# Results for films that contain magnesium: band gap and surface energy

The following table presents the band gap and surface energy of 12 films that contain magnesium, as calculated with PBEsol using Quantum ESPRESSO.

| crystal | crystal structure | film | band gap (eV) | surface energy (J/m²) |
|---|---|---|---|---|
| La2MgTiO6(11-20) | R-3 | 8.4 Å | 3.2 | 1.09 |
| Mg4TeSe3(010) | Cm | 6.5 Å | 2.6 | 0.44 |
| MgZn3Se2S2(11-20) | P3m1 | 5.9 Å | 2.5 | 0.42 |
| MgSiN2(110) | I-42d | 6.5 Å | 2.4 | 2.21 |
| MgHfTiO5(001) | C2/m | 10.1 Å | 1.9 | 1.82 |
| MgZn3O4(11-20) | R3m | 8.1 Å | 1.6 | 1.13 |
| MgZn2P2(11-20) | P-3m1 | 7.8 Å | 0.9 | 0.87 |
| YMgRu(010) | Cmcm | 13.6 Å | 0.0 | 1.51 |
| MgAl7(11-20) | R-3m | 7.2 Å | 0.0 | 1.02 |
| MgSb2(010) | P2_1/m | 4.0 Å | 0.0 | 0.48 |
| MgAl(001) | Fd-3m | 6.4 Å | 0.0 | 0.91 |
| Mg3Ru2(001) | P4_132 | 6.9 Å | 0.0 | 1.55 |

The values given here reveal no systematic dependence of the band gap on the surface energy. Of all the entries, MgSiN2(110) shows the highest surface energy (2.21 J/m²), while MgZn3Se2S2(11-20) shows the lowest surface energy (0.42 J/m²).